### The gap between filled and empty levels and maximum atomic spin moment of nitrogen-doped crystals that contain oxygen

For 13 nitrogen-doped crystals that contain oxygen I calculated the gap between filled and empty levels and maximum atomic spin moment with r2SCAN, running the calculations in the unnamed plane-wave code. The results are in the table that follows. Before these calculations, I relaxed the crystal structures with PBEsol.

```
crystal     crystal structure                     defect  gap between filled and empty levels (eV)  max. spin moment of an atom (μB)
TaAlO4                   C2/m  N-doped, cell of 36 atoms                                     1.633                               0.6
Mg2SiO4                 P-3m1  N-doped, cell of 42 atoms                                     1.697                               0.5
In2O3                    Ia-3  N-doped, cell of 40 atoms                                     1.097                               0.6
GaCuO2               P6_3/mmc  N-doped, cell of 32 atoms                                     0.000                               0.2
AlInO3                    R32  N-doped, cell of 40 atoms                                     1.295                               0.6
V2Mn2O7                  C2/m  N-doped, cell of 33 atoms                                     0.000                               3.8
CdSO4                  Pmn2_1  N-doped, cell of 24 atoms                                     1.416                               0.5
ZrTi3O8                    P2  N-doped, cell of 24 atoms                                     1.298                               0.6
ZrTiPb2O6                Pmm2  N-doped, cell of 40 atoms                                     0.740                               0.6
Ba2ZrTiO6                P4mm  N-doped, cell of 40 atoms                                     0.000                               0.6
ScIn2Cu3O6               C2/m  N-doped, cell of 36 atoms                                     0.000                               0.2
Na2GaCoO4                C2/m  N-doped, cell of 32 atoms                                     0.063                               1.7
GeO2                 P4_12_12  N-doped, cell of 24 atoms                                     2.049                               0.6
```

As far as this table goes, the maximum atomic spin moment does not follow the gap between filled and empty levels in any recognisable way.